The work function and mean nearest-neighbour distance shown here for 9 films that contain vanadium come from r2SCAN calculations run in VASP.

```
crystal        crystal structure                    film  work function (eV)  mean nearest-neighbour distance (Å)
TaVRu2(110)               P4/mmm                   6.2 Å                4.71                                2.578
V2RuMo(110)              Heusler                   8.5 Å                4.70                                2.534
VGe2Sb(11-20)                R3m                   5.5 Å                4.25                                2.513
VWSi4(110)                  C2/m                   8.8 Å                5.04                                2.509
VCoSi(110)          half-Heusler                   7.6 Å                4.44                                2.252
V2AsC(11-20)            P6_3/mmc                   6.1 Å                4.57                                2.112
V2SiC(11-20)                R-3m                   7.2 Å                3.94                                2.106
TaVB4(10-11)                   –  8 Å, Ta at the surface                4.32                                1.876
VO2(100)                P4_2/mnm                   6.8 Å                5.96                                1.832
```

Across the table, knowing the mean nearest-neighbour distance of a crystal says little about its work function. With 2.578 Å, TaVRu2(110) has the largest mean nearest-neighbour distance listed, while VO2(100) has the smallest at 1.832 Å.